# Transverse speed of sound and shear modulus across crystals of space group Imm2

This page collects the calculated transverse speed of sound and shear modulus of 13 crystals of space group Imm2, obtained with PBEsol in the unnamed plane-wave code.

```
crystal,transverse speed of sound (km/s),shear modulus (GPa)
MgCdHg3S5,1.651,17
Zn4CdTe4Se,1.971,22
Cu2SiTe3,2.104,26
In3SbAsP,2.150,25
Ga2In3As5,2.394,32
Zn3SeS2,2.650,33
Ga3SbAsP,2.802,40
Ga2In3P5,2.909,39
Ga2In3N5,3.207,69
MgBe4Se4S,3.244,40
NaLi2C3,3.296,15
Li3Co4Ni2Ge3,3.576,98
MgZnAl2Ga2O8,4.267,89
```

In most cases, a crystal with a higher shear modulus also has a higher transverse speed of sound. One exception is Ga2In3As5 compared with NaLi2C3: a higher shear modulus (32 GPa against 15 GPa), but a lower transverse speed of sound (2.394 km/s against 3.296 km/s). The highest shear modulus belongs to Li3Co4Ni2Ge3 at 98 GPa, the lowest shear modulus to NaLi2C3 at 15 GPa. Down the group, the shear modulus falls step by step: Ga2In3N5 69 GPa, Ga2In3P5 39 GPa, Ga2In3As5 32 GPa.

Whether every one of these crystals can actually be made is not settled by such calculations. Some exist only on paper.